Calculated change in volume per atom and distance to the site's neighbours of point defects in crystals that contain bismuth

The table below gathers 10 point defects in crystals that contain bismuth and gives their change in volume per atom and distance to the site's neighbours, all calculated with PBE in VASP 6.6.1.

```
crystal     crystal structure                      defect  change in volume (%)  mean distance to neighbours (Å)
Ga4BiSb3                P-4m2   P-doped, cell of 32 atoms                  -2.2                            2.474
La4Bi3                  I-43d                    16.7% Mg                   0.2                            3.489
RbBi2             cubic Laves   K-doped, cell of 24 atoms                  -0.4                            4.043
LaLuPt2Bi2                R3m                      25% Pb                   0.2                            2.893
PtBi2                    P31m  In-doped, cell of 27 atoms                  -0.8                            2.790
Bi                       R-3m                    3.12% Pb                   0.0                            3.149
CoBi3                    Pnma                    8.33% In                  -1.4                            2.809
CdSnBiP                   R3m  In-doped, cell of 28 atoms                  -0.5                            2.517
LiBiO3                   R-3c                     8.33% N                   0.9                            2.156
Ca4AlBi                  P4mm   Y-doped, cell of 24 atoms                  -1.7                            3.371
```

Of all the crystals listed, LiBiO3 with 8.33% N has the largest change in volume per atom, namely 0.9 %, and P-doped Ga4BiSb3 the smallest, namely -2.2 %. In this set of crystals, the change in volume per atom does not appear to depend in any clear way on the distance to the site's neighbours. Although P-doped Ga4BiSb3 and In-doped CdSnBiP share almost the same distance to the site's neighbours, namely 2.474 Å and 2.517 Å, they differ markedly in change in volume per atom, with -2.2 % and -0.5 %.